### Calculated maximum gap near the Fermi level and maximum atomic spin moment for point defects in crystals that contain silicon

The table below gives the maximum gap near the Fermi level and maximum atomic spin moment of 7 point defects in crystals that contain silicon, calculated with PBE+D3 in GPAW. The crystal structures were relaxed beforehand with PBE, a different method from the one used for the values here.

```
crystal	crystal structure	defect	max. gap near the Fermi level (eV)	max. spin moment of an atom (μB)
SiGeO4	I-4	Ga-doped, cell of 30 atoms	4.63	0.11
SiO2	P4_12_12	25% Sb	3.30	0.18
SiS2	–	In-doped, sheet, cell of 24 atoms	3.12	0.16
MgZnSiGeO6	R3	Ge vacancy, cell of 39 atoms	2.82	0.33
Si2GeN4	Pm	Si vacancy (site 1 of 4), cell of 27 atoms	2.63	0.33
SnSiO4	C222_1	Si vacancy, cell of 23 atoms	1.07	0.64
Cd3SiO5	P4/nmm	Cd vacancy (5-fold site), cell of 35 atoms	0.83	0.36
```

At 0.64 μB, the maximum atomic spin moment of the Si vacancy in SnSiO4 exceeds that of every other entry, and at 0.11 μB, the maximum atomic spin moment of Ga-doped SiGeO4 is below all the rest. Taken as a whole, the table suggests that a smaller maximum atomic spin moment usually accompanies a larger maximum gap near the Fermi level. SiO2 with 25% Sb and In-doped SiS2 illustrate an exception: the maximum gap near the Fermi level of SiO2 with 25% Sb (3.30 eV) is larger than that of In-doped SiS2 (3.12 eV), but the maximum atomic spin moment of SiO2 with 25% Sb (0.18 μB) is larger than that of In-doped SiS2 (0.16 μB).